Distance to the site's neighbours, density of states near the Fermi level and change in volume per atom of nitrogen-doped crystals that contain oxygen from calculation

The following table gives the distance to the site's neighbours, density of states near the Fermi level and change in volume per atom for 8 nitrogen-doped crystals that contain oxygen. These values come from r2SCAN+D3(BJ) calculations carried out in the unnamed plane-wave code.

| crystal | crystal structure | defect | mean distance to neighbours (Å) | DOS within 0.4 eV of the Fermi level (states/eV per atom) | change in volume (%) |
|---|---|---|---|---|---|
| La3AlO | Pm-3m | N-doped, cell of 40 atoms | 2.4886 | 0.58 | 0.477 |
| CsOs2O6 | Fd-3m | N-doped, cell of 36 atoms | 1.7776 | 0.51 | −0.063 |
| CaCu2O3 | Pmmn | N-doped, cell of 48 atoms | 1.8258 | 0.27 | 0.265 |
| Ba3TiTa2O9 | P-3m1 | N-doped, cell of 45 atoms | 1.9770 | 0.23 | 0.026 |
| BaSrTa2O6 | P4/mmm | N-doped, cell of 40 atoms | 1.9485 | 0.23 | 0.101 |
| La2BiO2 | I4/mmm | N-doped, cell of 25 atoms | 2.3169 | 0.17 | 1.836 |
| CdSn5O6 | Pmm2 | N-doped, cell of 24 atoms | 2.1683 | 0.09 | 0.471 |
| SnO | P4/nmm | N-doped, cell of 32 atoms | 2.1535 | 0.08 | −1.583 |

Ordering the crystals by density of states near the Fermi level does not produce a recognizable trend in the distance to the site's neighbours. Values of the density of states near the Fermi level lie between 0.08 states/eV per atom, for N-doped SnO, and 0.58 states/eV per atom, for N-doped La3AlO.